Mean nearest-neighbour distance and density of states near the Fermi level for a set of crystals of space group Imm2

Below are calculated values of the mean nearest-neighbour distance and density of states near the Fermi level for 11 crystals of space group Imm2. The method is PBEsol, and the program is VASP.

```
crystal      mean nearest-neighbour distance (Å)  DOS within 0.2 eV of the Fermi level (states/eV per atom)
Ga2SbP3                                    2.416                                                      0.157
HfTa2W2C5                                  2.198                                                      0.394
Si3Sn2C                                    2.205                                                      0.137
TiTa2W2C5                                  2.172                                                      0.400
La2AlInSiGe                                2.723                                                      0.274
Ga3Bi2P                                    2.488                                                      0.075
ZrTa2W2C5                                  2.197                                                      0.400
SnC3                                       1.682                                                      0.227
ScTaV2Re2                                  2.690                                                      0.455
Ga5As4N                                    2.257                                                      0.027
CaAl2Ga2                                   2.674                                                      0.263
```

The data give no clear trend between the density of states near the Fermi level and the mean nearest-neighbour distance. The 4 crystals that contain tantalum have a mean density of states near the Fermi level of 0.412 states/eV per atom. For the others, the mean is 0.166 states/eV per atom.